## Table of minimum direct gaps for crystals of two elements

For 13 crystals of two elements, we calculated the minimum direct gaps with PBE in Quantum ESPRESSO, and the results are gathered in the table below. All structures had first been relaxed with LDA, and the calculations were then done on those structures. We should keep in mind that the mean atomic mass comes from the formula alone, not from the calculations.

```
crystal          minimum direct gap (eV)  mean atomic mass (u)
P3N5 (Imm2)                        3.276                  20.4
HfO2 (P4_2/mnm)                    4.197                  70.2
ScN (P6_3/mmc)                     1.107                  29.5
TiO2 (rutile)                      1.946                  26.6
NiAs2 (C2/c)                       0.518                  69.5
SnO2 (P3_221)                      1.607                  50.2
HfO2 (P4_2/nmc)                    4.945                  70.2
SiO2 (P4_12_12)                    5.770                  20.0
SiC (P6_3mc)                       3.365                  20.0
Nb2O5 (I4/mmm)                     1.087                  38.0
ZrO2 (P4_2/nmc)                    4.186                  41.1
SiO2 (P3_221)                      6.298                  20.0
Ta2O5 (Cmmm)                       2.895                  63.1
```

Among these crystals, SiO2 (P3_221) has the largest minimum direct gap, at 6.298 eV, and NiAs2 the smallest minimum direct gap, at 0.518 eV. We find no clear connection between the mean atomic mass and the minimum direct gap in these crystals.